The effective hole mass, minimum direct gap and effective electron mass shown here for 18 crystals of four elements were obtained by calculation, with r2SCAN as the method and VASP 6.6.1 as the program. Before these calculations, the structures had been relaxed with a different method, PBE. The mean atomic mass in the table is taken from the formula rather than from the calculations.

```
crystal     structure  hole mass (mₑ)  minimum direct gap (eV)  electron mass (mₑ)  mean atomic mass (u)
Al2InP2N        I-4m2             0.3                      0.7               0.118                  40.8
AlGaInP3         P3m1             0.3                      1.4               0.140                  50.7
Mg3ZnSe2S2     I4/mmm             0.4                      1.7               0.264                  45.0
Y3Sc2Al2N7        R3m             0.5                      1.3               0.321                  36.3
Ca2TaBiO6        I4/m             0.5                      2.9               0.651                  56.6
Al3In2BN6        P3m1             0.7                      0.5               0.251                  33.8
ScGaBN3          P3m1             0.7                      2.6               0.947                  27.9
TiSnPb2O6        I4mm             0.7                      2.6               0.733                  67.7
InGaZnO4          R3m             1.2                      1.6               0.209                  44.8
LaYCdO4          I4mm             1.2                      2.5               0.674                  57.7
Li3SbAs2O6       C2/m             1.4                      0.9               0.434                  32.4
MgTa2SnO8        Amm2             1.5                      2.8               1.076                  52.7
Li2TaNbO6        P4/m             1.7                      2.7               0.472                  38.4
HfCdSi2O7          C2             2.4                      4.3               0.490                  41.7
BaMoGeO6         P312             2.7                      2.0               0.843                  44.7
LuSc2BiO6         R32             2.9                      2.1               0.566                  57.0
CaLi3MnN3         R-3             3.2                      1.5               1.663                  19.7
Zr2TiSiO8       I-4m2             4.3                      4.0               1.642                  32.2
```

Of all the crystals listed, CaLi3MnN3 has the largest effective electron mass (1.663 mₑ) and Al2InP2N the smallest (0.118 mₑ). On the whole, crystals with a larger effective electron mass also have a larger effective hole mass, though the pattern is not without exceptions. ScGaBN3 does not fit this tendency: its effective electron mass is larger than that of Li2TaNbO6 (0.947 mₑ against 0.472 mₑ), yet its effective hole mass is smaller (0.7 mₑ against 1.7 mₑ). Likewise, when we compare Ca2TaBiO6 with InGaZnO4, Ca2TaBiO6 has the larger effective electron mass of the two, at 0.651 mₑ versus 0.209 mₑ, whereas its effective hole mass, 0.5 mₑ, is smaller than that of InGaZnO4, which is 1.2 mₑ. The mean effective electron mass is 0.179 mₑ for the 4 crystals that contain indium and 0.770 mₑ for all the others.